The density of states near the Fermi level and defect formation energy of point defects in crystals that contain tantalum from calculation

Below are the density of states near the Fermi level and defect formation energy of 10 point defects in crystals that contain tantalum, obtained from PBE+D3(BJ) calculations in VASP.

```json
[
  {"crystal": "TaMoSe4", "crystal structure": "P-6m2", "defect": "O interstitial, cell of 25 atoms", "DOS within 0.4 eV of the Fermi level (states/eV per atom)": 0.221, "defect formation energy (eV)": -0.908},
  {"crystal": "TaMo3Se8", "crystal structure": "P-6m2", "defect": "Se vacancy (site 3 of 4), cell of 35 atoms", "DOS within 0.4 eV of the Fermi level (states/eV per atom)": 0.256, "defect formation energy (eV)": 3.210},
  {"crystal": "TaWTeSe3", "crystal structure": "P3m1", "defect": "Te vacancy, cell of 23 atoms", "DOS within 0.4 eV of the Fermi level (states/eV per atom)": 0.370, "defect formation energy (eV)": 1.908},
  {"crystal": "TaSeS", "crystal structure": "P6_3mc", "defect": "H interstitial, cell of 25 atoms", "DOS within 0.4 eV of the Fermi level (states/eV per atom)": 0.525, "defect formation energy (eV)": 0.428},
  {"crystal": "TiTaSe4", "crystal structure": "P-6m2", "defect": "Se vacancy (next to 3 Ta), cell of 23 atoms", "DOS within 0.4 eV of the Fermi level (states/eV per atom)": 0.456, "defect formation energy (eV)": 2.719},
  {"crystal": "Ta3NbSe8", "crystal structure": "P-6m2", "defect": "Nb-on-Ta antisite (site 1 of 2), cell of 36 atoms", "DOS within 0.4 eV of the Fermi level (states/eV per atom)": 0.551, "defect formation energy (eV)": -0.133},
  {"crystal": "TaVSe4", "crystal structure": "P-6m2", "defect": "Se vacancy (next to 3 V), cell of 23 atoms", "DOS within 0.4 eV of the Fermi level (states/eV per atom)": 0.617, "defect formation energy (eV)": 2.091},
  {"crystal": "TaWSeS3", "crystal structure": "P3m1", "defect": "S-on-W antisite, cell of 24 atoms", "DOS within 0.4 eV of the Fermi level (states/eV per atom)": 0.513, "defect formation energy (eV)": 5.290},
  {"crystal": "HfTaSe2S2", "crystal structure": "Pm", "defect": "S vacancy (next to 2 Hf and 1 Ta), cell of 23 atoms", "DOS within 0.4 eV of the Fermi level (states/eV per atom)": 0.409, "defect formation energy (eV)": 3.892},
  {"crystal": "TaMo3S8", "crystal structure": "P-6m2", "defect": "H interstitial, cell of 37 atoms", "DOS within 0.4 eV of the Fermi level (states/eV per atom)": 0.288, "defect formation energy (eV)": 1.338}
]
```

The defect formation energy ranges from -0.908 eV for the O interstitial in TaMoSe4 to 5.290 eV for the S-on-W antisite in TaWSeS3. Knowing the density of states near the Fermi level of a crystal in this set says little about its defect formation energy.

The defects carry no charge, and their energies assume exchange of atoms with the pure elements.